Calculated band gaps for crystals that contain beryllium

For 14 crystals that contain beryllium, the band gaps were calculated with GLLB-SC in GPAW and collected in the table below. The geometries used here came from an earlier relaxation with PBE. The mean atomic mass listed for each crystal followed from its formula and was not computed.

```
crystal         structure  mean atomic mass (u)  band gap (eV)
Zn3Be2Te3S2            Cm                  66.1            1.0
Zn3Be2Te3Se2          R3m                  75.5            1.4
Be2Cd2TeSe3          Pmm2                  75.9            1.6
ZnBeCdTe3            P3m1                  94.9            1.8
Be3CdHgSe5           Imm2                  73.5            2.1
BeCd2Se2S            Imm2                  70.6            2.1
BeCd2SeS2            Imm2                  62.8            2.3
Be2SeS              P-4m2                  32.3            4.1
ZnBeO2               P3m1                  26.6            4.2
BeSe          zinc blende                  44.0            4.3
ZnBeS2               P3m1                  34.6            4.9
BeS           zinc blende                  20.5            5.0
BeS              wurtzite                  20.5            5.7
KBe2BO3F2             R32                  17.1           10.9
```

- A larger band gap mostly went together with a lower mean atomic mass.
- An exception was ZnBeCdTe3: its band gap of 1.8 eV was larger than the 1.0 eV of Zn3Be2Te3S2, yet its mean atomic mass, 94.9 u, was higher than that of Zn3Be2Te3S2, 66.1 u.
- The largest band gap was calculated for KBe2BO3F2, at 10.9 eV, and the smallest band gap for Zn3Be2Te3S2, at 1.0 eV.
- For the 4 crystals that contain tellurium, the mean band gap came to 1.4 eV. The remaining crystals averaged 4.6 eV.